Calculated effective hole mass, volume per atom and minimum direct gap for crystals of space group P3m1

Here are 9 crystals of space group P3m1 with their effective hole mass, volume per atom and minimum direct gap. The values come from r2SCAN+D3(BJ) calculations run in VASP.

\begin{tabular}{lrrr}
\hline
crystal & hole mass (mₑ) & volume per atom (Å³) & minimum direct gap (eV) \\
\hline
TiPBr & 0.94 & 21.8 & 1.498 \\
TiSnSe2S2 & 0.21 & 22.7 & 0.522 \\
TiSn2Se2S4 & 0.22 & 22.8 & 0.543 \\
Zr2HfSe3S3 & 0.33 & 23.9 & 1.542 \\
ScAlSe3 & 0.50 & 24.4 & 1.836 \\
GaIn3S4 & 0.39 & 25.1 & 1.284 \\
ZrHfSnSe6 & 0.30 & 25.7 & 1.331 \\
Ga6In2Te3Se5 & 0.28 & 28.0 & 0.852 \\
In2SeS & 0.29 & 28.0 & 1.031 \\
\hline
\end{tabular}

Split the table by whether the crystals contain indium: the 3 that do average 27.0 Å³ in volume per atom, the others 23.6 Å³. The volume per atom and the effective hole mass don't appear to be related in any obvious way here.

These results don't settle whether all of the crystals can be made. Some are known only from calculations.